**Table: net spin moment per atom, mean nearest-neighbour distance and density for crystals of three elements**

Below are 8 crystals of three elements with their net spin moment per atom, mean nearest-neighbour distance and density, as calculated in the unnamed code with r2SCAN. The mean atomic mass in the table comes straight from the formula, not from the calculations.

| crystal | net moment per atom (μB) | mean nearest-neighbour distance (Å) | density (g/cm³) | mean atomic mass (u) |
|---|---|---|---|---|
| LiCo2O4 (Imma) | 0.00 | 1.8434 | 4.932 | 27 |
| TiCoF6 (P4/mmm) | 0.38 | 1.8768 | 3.146 | 28 |
| Mn4C3O (R-3m) | 1.52 | 2.0450 | 6.174 | 34 |
| TiNbO4 (P-4m2) | 0.17 | 1.9568 | 5.506 | 34 |
| NaFeBr4 (P4/mmm) | 0.00 | 2.7433 | 3.161 | 66 |
| NiAuO2 (R-3m) | 0.25 | 1.9839 | 10.487 | 72 |
| FeRu2Pb (Heusler) | 1.12 | 2.7205 | 12.459 | 116 |
| SmLuIn2 (Heusler) | 1.48 | 3.2765 | 8.508 | 139 |

On the whole, the density and the mean atomic mass go up together: a higher density tends to come with a higher mean atomic mass. The trend breaks for Mn4C3O and NaFeBr4. Mn4C3O has a density of 6.174 g/cm³ and NaFeBr4 one of 3.161 g/cm³, yet the mean atomic mass is 34 u for Mn4C3O and 66 u for NaFeBr4, so lower for Mn4C3O. NaFeBr4 is the less dense of the two even though its atoms are heavier. The reason is that they take up more room, with a volume per atom of 34.9 Å³ against 9.1 Å³ for Mn4C3O. FeRu2Pb comes out with the highest density, at 12.459 g/cm³, while TiCoF6 has the lowest density, at 3.146 g/cm³.